We calculated the elastic constant C13, elastic constant C44, mean nearest-neighbour distance and Poisson's ratio of 18 crystals of three elements with PBEsol, using the unnamed code. The results are listed below.

```
crystal            C13 (GPa)  C44 (GPa)  mean nearest-neighbour distance (Å)  Poisson's ratio
LaGaRu (P4/nmm)         27.7          5                               2.6859           0.3486
AgBS2 (I-42d)           88.2         16                               2.0806           0.3913
Mg2TeSe (P-6m2)         29.4         21                               2.8226           0.2955
Zn2TeSe (P-4m2)         45.5         35                               2.5051           0.3011
Nb5Cr4W (P4/mmm)       147.9         43                               2.6694           0.3670
TiAl2Pt (P3m1)          87.1         54                               2.6788           0.3244
Ta2Al5Pt (P4/mmm)      100.0         57                               2.7281           0.3185
ThGaSi (I-4m2)          87.5         59                               2.6483           0.2971
ScAl5N6 (P3m1)         114.2         66                               1.9108           0.2985
SnSiO4 (I4_1md)        156.7         73                               1.8104           0.3213
TaPt6Mo (P-6m2)        198.3         87                               2.7217           0.3294
LuB2C2 (P4/mbm)         32.5         88                               1.7296           0.2249
NiAgRh2 (I4/mmm)       172.8        103                               2.6483           0.3402
TiWN (I4_1md)          177.2        114                               2.0672           0.2921
NiAgRu2 (I4/mmm)       196.1        115                               2.5880           0.3491
Al2CoW (P4/mmm)        167.8        120                               2.5065           0.3187
WSiGe (P3_212)         143.6        123                               2.6023           0.2441
TaPdSi (P-62m)         169.2        132                               2.4911           0.2952
```

The elastic constant C44 and the elastic constant C13 tend to rise together: a higher elastic constant C44 usually comes with a higher elastic constant C13. The tendency does not hold for LuB2C2 and Nb5Cr4W. Although LuB2C2 has a higher elastic constant C44 (88 GPa against 43 GPa), its elastic constant C13 of 32.5 GPa is lower than the 147.9 GPa of Nb5Cr4W. The elastic constant C44 hardly separates TaPt6Mo (87 GPa) from LuB2C2 (88 GPa). Their elastic constants C13, 198.3 GPa and 32.5 GPa, are clearly apart. For the 4 entries that contain tungsten, the mean elastic constant C44 comes to 100 GPa. The other entries average 65 GPa.